### Table of formation energy, volume per atom and density for crystals of 5 elements

The table below gives the formation energy, volume per atom and density of 16 crystals of 5 elements, as calculated with PBE in VASP 6.6.1. It should be borne in mind that such calculations do not establish whether all these crystals can be made. Some of them are purely hypothetical.

| crystal | structure | formation energy (eV/atom) | volume per atom (Å³) | density (g/cm³) |
|---|---|---|---|---|
| ZrHfNbGeO8 | P222 | -2.7580 | 10.820 | 7.20 |
| AlGa2InSbAs3 | R3m | -0.2443 | 26.685 | 4.88 |
| Ba2NaCu2AgO4 | P-1 | -1.4098 | 19.157 | 5.17 |
| SrLaTlWO6 | F-43m | -2.4461 | 16.096 | 7.33 |
| Y4Ti2MnCuO12 | P-1 | -2.9485 | 11.683 | 5.41 |
| CsRbK2I2Br2 | I-4m2 | -1.6971 | 47.872 | 3.08 |
| KLuTaAlO6 | P4mm | -2.8417 | 11.962 | 7.19 |
| ScInSiGeO7 | C2 | -2.3889 | 12.643 | 4.45 |
| Hf2Si4GeSnO16 | P-4m2 | -2.5503 | 10.724 | 5.91 |
| Ca3Zn6Bi2As3P | P31m | -0.5055 | 23.259 | 5.65 |
| MnFe2CoNi2Pt2 | C2/m | -0.1229 | 12.827 | 11.86 |
| Zn2CdHgTe2Se2 | Cmm2 | -0.4432 | 29.749 | 5.98 |
| Li3AlMo2As2O14 | P-1 | -1.9528 | 11.601 | 3.99 |
| Li2TaNbGe2O10 | P2_1/m | -2.2978 | 12.614 | 4.88 |
| Ga4In2Sb3As2P | Pm | -0.1873 | 28.226 | 5.17 |
| SrFeSnAsO6 | R3 | -1.6240 | 13.630 | 5.28 |

A tendency is apparent: the formation energy is mostly higher in those crystals where the volume per atom is larger. An exception is found in CsRbK2I2Br2 and MnFe2CoNi2Pt2. The volume per atom of CsRbK2I2Br2 is larger (47.872 Å³ against 12.827 Å³), but its formation energy, at -1.6971 eV/atom, is lower than that of MnFe2CoNi2Pt2, at -0.1229 eV/atom. The values of volume per atom lie between 10.724 Å³, found for Hf2Si4GeSnO16, and 47.872 Å³, found for CsRbK2I2Br2. The formation energy of MnFe2CoNi2Pt2 is -0.1229 eV/atom, that of Li2TaNbGe2O10 is -2.2978 eV/atom, even though the two crystals hardly differ in volume per atom (12.827 Å³ and 12.614 Å³).